For each of 7 films that contain zirconium, work function and mean nearest-neighbour distance are given. These were obtained with r2SCAN+D3(BJ), run in the unnamed code.

| crystal | crystal structure | film | work function (eV) | mean nearest-neighbour distance (Å) |
|---|---|---|---|---|
| Zr4AgAu(110) | P4/mmm | 9.2 Å | 3.793 | 2.92 |
| Zr3Si(110) | P4_2/n | 7.7 Å | 3.364 | 2.75 |
| Zr2SiGe(100) | Pmn2_1 | 5.7 Å | 3.720 | 2.59 |
| ZrAl3(100) | I4/mmm | 8.0 Å | 4.298 | 2.81 |
| ZrTiSi2(010) | Pmn2_1 | 20.1 Å | 2.514 | 2.51 |
| LiZrTa(10-10) | P6_3/mmc | 16.5 Å | 3.401 | 2.64 |
| Zr3O2(10-11) | R-3c | 9.2 Å | 2.915 | 2.18 |

At 4.298 eV, the work function of ZrAl3(100) is the largest in the table. The smallest is that of ZrTiSi2(010), at 2.514 eV. A tendency is seen: as the mean nearest-neighbour distance rises, the work function mostly rises with it. Compare Zr3Si(110) (mean nearest-neighbour distance 2.75 Å, work function 3.364 eV) with Zr2SiGe(100) (mean nearest-neighbour distance 2.59 Å, work function 3.720 eV). Zr3Si(110) has the larger mean nearest-neighbour distance, yet the smaller work function.